## Table of densities of states near the Fermi level: crystals that contain tellurium

For 9 crystals that contain tellurium, densities of states near the Fermi level were calculated with AM05 in VASP, and the table gives the results. The crystal structures were relaxed beforehand with r2SCAN. The mean atomic mass is not a calculated result but follows from the formula.

| crystal | structure | DOS within 0.2 eV of the Fermi level (states/eV per atom) | mean atomic mass (u) |
|---|---|---|---|
| HgPb2Te2Se | I4/mmm | 0.233 | 158 |
| CdPb2Te2Se | I4/mmm | 0.124 | 143 |
| ZnPbTe2 | R-3m | 0.197 | 132 |
| CuSbTe2 | R3m | 0.426 | 110 |
| GaTlTeS | Fmmm | 0.224 | 108 |
| HfPdTe2S2 | P2/m | 0.312 | 101 |
| Cs4Si3Te3 | Fmm2 | 0.306 | 100 |
| ZrPdTe2S2 | P2/m | 0.322 | 86 |
| TiPdTe2S2 | P2/m | 0.495 | 79 |

The highest density of states near the Fermi level is that of TiPdTe2S2, at 0.495 states/eV per atom, and the lowest is that of CdPb2Te2Se, at 0.124 states/eV per atom. Crystals with a higher density of states near the Fermi level mostly have a lower mean atomic mass.

An exception is CuSbTe2. Its density of states near the Fermi level, 0.426 states/eV per atom, is higher than that of Cs4Si3Te3, 0.306 states/eV per atom, but its mean atomic mass, 110 u, is higher than the 100 u of Cs4Si3Te3. The tendency likewise fails for HgPb2Te2Se against ZnPbTe2: a higher density of states near the Fermi level (0.233 states/eV per atom against 0.197 states/eV per atom) goes with a higher mean atomic mass (158 u against 132 u).